# Mean nearest-neighbour distance and surface energy in a set of films that contain arsenic

Here we have 8 films that contain arsenic, and for each of them the mean nearest-neighbour distance and surface energy as calculated with PET-MAD-S 1.6. The calculations were run in UPET.

| crystal | crystal structure | film | mean nearest-neighbour distance (Å) | surface energy (J/m²) |
|---|---|---|---|---|
| GaIn2AsP2(010) | Cc | 18.5 Å | 2.44 | 0.66 |
| ZnGeAs2(11-20) | R3m | 6.0 Å | 2.39 | 0.68 |
| Cd2AsBr(11-20) | P3m1 | 6.7 Å | 2.59 | 0.27 |
| Ga3SbAs2(11-20) | P3m1 | 10.4 Å | 2.48 | 0.59 |
| Hf2AsP(11-20) | P6_3/mmc | 3.7 Å | 2.56 | 1.58 |
| GaAlAs2(11-20) | R3m | 6.0 Å | 2.44 | 0.82 |
| InAs(110) | zinc blende | 8.7 Å | 2.62 | 0.56 |
| GaIn3Sb2As2(010) | Cm | 6.6 Å | 2.59 | 0.56 |

The mean nearest-neighbour distance spans from 2.39 Å for ZnGeAs2(11-20) up to 2.62 Å for InAs(110). There is an inverse tendency here: a higher surface energy usually comes with a smaller mean nearest-neighbour distance. The tendency does not always hold. For Hf2AsP(11-20) the surface energy is 1.58 J/m², for GaIn2AsP2(010) it is 0.66 J/m². The mean nearest-neighbour distance of Hf2AsP(11-20) is 2.56 Å, which is larger than the 2.44 Å of GaIn2AsP2(010).